Computed elastic constant C11 and lattice parameter a for a set of crystals with the rock-salt structure

Using SevenNet at the SevenNet-l3i5 level, we have calculated the elastic constant C11 and lattice parameter a of 9 crystals with the rock-salt structure. The results are collected in the table below.

| crystal | C11 (GPa) | a (Å) |
|---|---|---|
| LuN | 344.77 | 4.755 |
| ZnSe | 105.51 | 5.375 |
| ZrAs | 255.95 | 5.481 |
| YSe | 177.54 | 5.785 |
| InS | 94.58 | 5.650 |
| ScN | 376.65 | 4.511 |
| TiC | 491.69 | 4.335 |
| ThS | 223.24 | 5.720 |
| GdBi | 113.50 | 6.408 |

The highest elastic constant C11 in the table belongs to TiC (491.69 GPa), and the lowest to InS (94.58 GPa). In broad terms, the elastic constant C11 tends to be lower where the lattice parameter a is larger. Comparing ThS with ZnSe illustrates a departure from the trend. With a lattice parameter a of 5.720 Å against 5.375 Å, ThS might be expected to follow the pattern, yet its elastic constant C11 of 223.24 GPa is higher than the 105.51 GPa found for ZnSe. Likewise, YSe exceeds InS in lattice parameter a, with a larger value of 5.785 Å against 5.650 Å, whilst its elastic constant C11 of 177.54 GPa is higher than the 94.58 GPa obtained for InS.